This table covers 8 crystals of space group P-6m2. Its columns hold the mean nearest-neighbour distances, which we obtain from PBE+D3(BJ) calculations in VASP 6.6.1. We obtain the mean atomic mass from the formula alone, not from the calculations.

| crystal | mean atomic mass (u) | mean nearest-neighbour distance (Å) |
|---|---|---|
| Nb3WS8 | 60 | 2.45 |
| TaVSe4 | 91 | 2.54 |
| VWSe2S2 | 76 | 2.44 |
| TiMoSe2S2 | 61 | 2.47 |
| NbPI | 84 | 2.62 |
| TaSbSe4 | 103 | 2.70 |
| HfWO4 | 71 | 2.09 |
| GaTlTeSe | 120 | 2.65 |

On the whole, the crystals with the higher mean atomic mass also have the larger mean nearest-neighbour distance. The tendency fails for VWSe2S2 against TiMoSe2S2: the mean atomic mass of VWSe2S2 is higher (76 u versus 61 u), and still its mean nearest-neighbour distance is smaller (2.44 Å versus 2.47 Å). We find the largest mean nearest-neighbour distance for TaSbSe4, at 2.70 Å, and the smallest mean nearest-neighbour distance for HfWO4, at 2.09 Å.